I calculated bulk modulus and mean nearest-neighbour distance for 8 crystals that contain ruthenium with PET-OMat-S, using UPET. The results are collected in the table below.

```
crystal      structure  bulk modulus (GPa)  mean nearest-neighbour distance (Å)
CeFeRu            Imma               110.8                                2.658
LaRu3Pb2        P6/mmm               120.1                                2.849
Co7Ru             Cmm2               155.0                                2.473
NiRuSi2         Pmn2_1               190.2                                2.358
RuMoSi    half-Heusler               216.4                                2.514
RuW3N4            P3m1               265.0                                2.011
PtRu4            P-3m1               280.5                                2.655
Ir3Ru4            R-3m               313.2                                2.691
```

The highest bulk modulus in the table belongs to Ir3Ru4 (313.2 GPa), the lowest to CeFeRu (110.8 GPa). No clear connection between the mean nearest-neighbour distance and the bulk modulus shows up in these results. I obtain almost equal mean nearest-neighbour distances for CeFeRu and Ir3Ru4, 2.658 Å and 2.691 Å, yet a bulk modulus of 110.8 GPa for CeFeRu and 313.2 GPa for Ir3Ru4.